### Data on crystals that contain boron: shear modulus and minimum optical phonon frequency

Calculated with PET-OMat-S+D3(BJ) in UPET, the shear modulus and minimum optical phonon frequency of 10 crystals that contain boron are set out below.

| crystal | structure | shear modulus (GPa) | min. optical phonon at Γ (cm⁻¹) |
|---|---|---|---|
| Al3B2SbAs4 | Cm | 35 | 31.9 |
| Al2InBSb4 | Pm | 28 | 40.0 |
| In2BAs2P | I-4m2 | 33 | 47.7 |
| Ga2B2Sb2AsP | Pm | 42 | 49.9 |
| ScInB2S6 | R-3 | 32 | 62.5 |
| InBAsP | R3m | 44 | 76.1 |
| Al5B2P7 | Imm2 | 60 | 87.8 |
| In5BN6 | P31m | 65 | 94.5 |
| LiBS2 | I-42d | 37 | 147.1 |
| BN | wurtzite | 387 | 459.3 |

- The shear modulus ranges from 28 GPa for Al2InBSb4 to 387 GPa for BN.
- On the whole, a higher shear modulus goes with a higher minimum optical phonon frequency.
- One departure from the tendency involves Al3B2SbAs4 and ScInB2S6. Although Al3B2SbAs4 has the higher shear modulus of the two, at 35 GPa against 32 GPa, its minimum optical phonon frequency of 31.9 cm⁻¹ is lower than the 62.5 cm⁻¹ of ScInB2S6.